We calculated the mean nearest-neighbour distance, density and formation energy of 6 crystals that contain ruthenium with PBEsol, using CP2K 2026.2. The table shows the results. The mean atomic mass was not calculated with the method above. It follows from the chemical formula.

```
crystal     structure  mean atomic mass (u)  mean nearest-neighbour distance (Å)  density (g/cm³)  formation energy (eV/atom)
RuO2         P4_2/mnm                 44.36                               1.9431              7.1                      -1.112
Al5Ni2Ru3        P2/m                 55.55                               2.5117              7.2                      -0.677
RuMo2N3         P-6m2                 55.83                               2.1239              9.3                      -0.235
Ba3SrRu2O9      P-3m1                 56.38                               2.1585              6.5                      -2.116
Ti2NbRu3         Cmmm                 81.97                               2.6581              9.3                      -0.566
Ru3Ge2          P-6m2                 89.69                               2.4651              9.6                       0.138
```

The density and the formation energy tend to rise together: a higher density usually goes with a higher formation energy. Ru3Ge2 has the highest density in the table, 9.6 g/cm³, and Ba3SrRu2O9 has the lowest, 6.5 g/cm³.